UPET 0.3.1 was used with PET-MAD-S 1.6 to calculate the density and mean nearest-neighbour distance of the 8 crystals that contain niobium tabulated below. Mean atomic mass depends only on the formula, so it is listed as given rather than computed.

```
crystal	mean atomic mass (u)	density (g/cm³)	mean nearest-neighbour distance (Å)
Ti6NbN7 (R-3m)	34.2	5.84	2.12
ZrNbO4 (P-4m2)	41.4	6.33	2.06
RbNbO3 (Amm2)	45.3	5.41	2.07
Zr2HfNbO8 (Pmm2)	48.5	7.32	2.06
Nb3CrMoN5 (P3m1)	49.7	8.07	2.17
Nb4N3 (I4/mmm)	59.1	8.21	2.18
TiNbInC (P-6m2)	66.9	7.26	2.36
Nb5VSn2 (P-4m2)	94.1	8.62	2.69
```

As a rule, though not without exception, a higher density is accompanied by a higher mean atomic mass in this set. One counter-example is Nb3CrMoN5, whose density of 8.07 g/cm³ is higher than the 7.26 g/cm³ of TiNbInC. Even so, its mean atomic mass is lower, at 49.7 u compared with 66.9 u. TiNbInC is less dense than Nb3CrMoN5 although its atoms are heavier, because they take up more room: 15.30 Å³ per atom against 10.22 Å³. Of the crystals in the table, 3 contain oxygen. Their mean density is 6.35 g/cm³, whereas the others average 7.60 g/cm³.